# Debye temperature and density calculated for crystals that contain tellurium

Calculations with PET-OMat-S in UPET give the Debye temperature and density of the 9 crystals that contain tellurium listed in the table below.

\begin{tabular}{lrrr}
\hline
crystal & structure & elastic Debye temperature (K) & density (g/cm³) \\
\hline
NaZn2AlTe4 & I-42m & 174.70 & 4.45 \\
Zn6Cd2TeSeS6 & Pm & 271.98 & 4.54 \\
LiNbTeO6 & R3 & 608.81 & 5.03 \\
Ga2In2Te5S & Cm & 160.77 & 5.07 \\
In2GeTe & I-42d & 192.70 & 5.22 \\
CoAg2SiTe4 & I-4 & 164.09 & 5.69 \\
Sn3TeSe2 & P-3m1 & 209.79 & 6.05 \\
GeSn4Te5 & R-3m & 195.49 & 6.22 \\
FeNiTe2 & P-3m1 & 289.31 & 8.63 \\
\hline
\end{tabular}

Of all the crystals in the table, FeNiTe2 has the highest density, 8.63 g/cm³, and NaZn2AlTe4 the lowest, 4.45 g/cm³. One looks in vain here for a clear link between the density and the Debye temperature.